## Table of transverse speed of sound and isotopically pure lattice thermal conductivity at 300 K for crystals that contain gallium

Calculated values only: transverse speed of sound and isotopically pure lattice thermal conductivity at 300 K of 8 crystals that contain gallium, obtained with the unnamed plane-wave code at the PBEsol level.

| crystal | structure | transverse speed of sound (km/s) | lattice thermal conductivity at 300 K, single isotopes (W/(m K)) |
|---|---|---|---|
| Al2GaIn2Sb5 | R3m | 2.19 | 10.9 |
| ScGa5N6 | P3m1 | 3.76 | 99.6 |
| Ga5InAs6 | P3m1 | 2.64 | 16.3 |
| ZnGaAgSe3 | Cm | 1.97 | 2.7 |
| AlGa2SbAs2 | P3m1 | 2.65 | 21.0 |
| Ga5SbAs4 | Imm2 | 2.72 | 19.7 |
| Ga2In4As3P3 | P3m1 | 2.51 | 15.0 |
| GaAgSe2 | I-42d | 1.80 | 1.3 |

Between GaAgSe2 (1.80 km/s) and ScGa5N6 (3.76 km/s) lies the whole spread of transverse speed of sound in this table. The transverse speed of sound mostly follows the isotopically pure lattice thermal conductivity at 300 K: the higher the one, the higher the other, with some exceptions. AlGa2SbAs2 and Ga5SbAs4 go against this: AlGa2SbAs2 has the higher isotopically pure lattice thermal conductivity at 300 K (21.0 W/(m K) against 19.7 W/(m K)), yet its transverse speed of sound is lower, 2.65 km/s against 2.72 km/s.